In this exercise we work with 11 films with (110) faces, whose surface energy and mean nearest-neighbour distance were computed at the MEAM level in LAMMPS.

```
crystal       crystal structure   film  surface energy (J/m²)  mean nearest-neighbour distance (Å)
Fe2Co(110)                 Cmme  5.8 Å                  2.373                               2.3815
Rh(110)                     fcc  4.0 Å                  2.803                               2.6865
TiAlNi2(110)            Heusler  4.1 Å                  1.927                               2.5004
AlFe3(110)                Fm-3m  6.1 Å                  2.095                               2.4701
FePd3(110)                 Pmmm  8.9 Å                  1.651                               2.6880
Fe2CoNi(110)               Pmmm  4.1 Å                  2.109                               2.4258
Pd(110)                     fcc  8.2 Å                  1.727                               2.6627
FeCo(110)             CsCl type  6.0 Å                  2.494                               2.4462
Ni2Cu3(110)              I4/mmm  5.3 Å                  1.533                               2.4848
MnFeNi2(110)             P4/mmm  5.6 Å                  1.935                               2.4649
MnCoNi2(110)              F-43m  7.9 Å                  1.584                               2.3917
```

At the top of the range stands Rh(110), with a surface energy of 2.803 J/m². At the bottom stands Ni2Cu3(110), with 1.533 J/m². Comparing mean nearest-neighbour distance with surface energy row by row, no consistent pattern appears. If only the 5 crystals that contain nickel are taken, the mean surface energy is 1.818 J/m². Without them it is 2.191 J/m².